**Ionisation energy, band gap and electron affinity in single layers that contain selenium**

The table below lists the ionisation energy, band gap and electron affinity of 19 single layers that contain selenium, all of which I calculated with LAK in VASP 6.6.1. The structures used here had been relaxed beforehand with PBEsol, not with the method of the calculations themselves.

```
crystal      ionisation energy (eV)  band gap (eV)  electron affinity (eV)
GeSnSe4                         6.0          0.724                    5.32
GeSnSe2S2                       6.4          0.924                    5.44
WSe2                            5.2          1.882                    3.32
HgSbSeS2                        6.1          1.574                    4.57
GaIn5Te5Se                      5.7          1.734                    3.94
PtSnSe2S2                       5.8          1.141                    4.66
HgBiSeS2                        5.2          1.065                    4.11
Zr2Sn2Se5S3                     6.4          0.371                    6.04
WMoTe2Se2                       4.9          1.454                    3.46
Al8Te2Se5S                      5.8          2.307                    3.51
ZrTiSn2Se8                      6.2          0.849                    5.33
Sb2Se3                          5.2          1.202                    3.99
Sc2SeS2                         6.9          1.903                    5.00
GeSe                            4.2          1.129                    3.03
HfSeS                           6.1          1.236                    4.88
GaSe                            6.2          2.949                    3.23
In8Te2Se5S                      6.0          2.261                    3.77
ZrHfSe2S2                       6.1          0.949                    5.16
ZrHfSe4                         5.9          0.882                    4.97
```

The largest band gap in the table belongs to GaSe (2.949 eV), the smallest to Zr2Sn2Se5S3 (0.371 eV). I see a general tendency for the band gap to be smaller in crystals whose electron affinity is larger. Compare Sc2SeS2 and GeSe. Although the electron affinity of Sc2SeS2 (5.00 eV) is larger than that of GeSe (3.03 eV), the band gap of Sc2SeS2 (1.903 eV) is larger than that of GeSe (1.129 eV). A mean band gap of 0.802 eV for the 5 crystals that contain tin stands against a mean of 1.609 eV for all others.